The table lists 8 sheets that contain sulfur with their ionisation energy, electron affinity and band gap. All values were calculated with LDA in Quantum ESPRESSO. Before these calculations, all structures were relaxed with PBEsol.

| crystal | ionisation energy (eV) | electron affinity (eV) | band gap (eV) |
|---|---|---|---|
| PbS | 4.644 | 3.138 | 1.506 |
| Sn2SeS | 4.567 | 3.611 | 0.955 |
| ZrS3 | 6.105 | 5.159 | 0.946 |
| HfS3 | 6.061 | 5.138 | 0.923 |
| Hf2Pt2Se3S5 | 5.871 | 5.004 | 0.867 |
| ZrHf4TiS12 | 6.393 | 5.701 | 0.692 |
| GeSnSe2S2 | 6.220 | 5.887 | 0.333 |
| TiS3 | 5.579 | 5.394 | 0.185 |

An inverse trend is visible. Crystals with a larger band gap mostly show a smaller electron affinity. Compare ZrS3 and Hf2Pt2Se3S5. The band gap of ZrS3 is larger, at 0.946 eV against 0.867 eV. Yet its electron affinity is larger: 5.159 eV against 5.004 eV.

At the top of the range lies PbS, with a band gap of 1.506 eV. At the bottom lies TiS3, with 0.185 eV. Take Sn2SeS, with a band gap of 0.955 eV, and ZrS3, with 0.946 eV. The two are close. The electron affinity, at 3.611 eV and 5.159 eV, is not.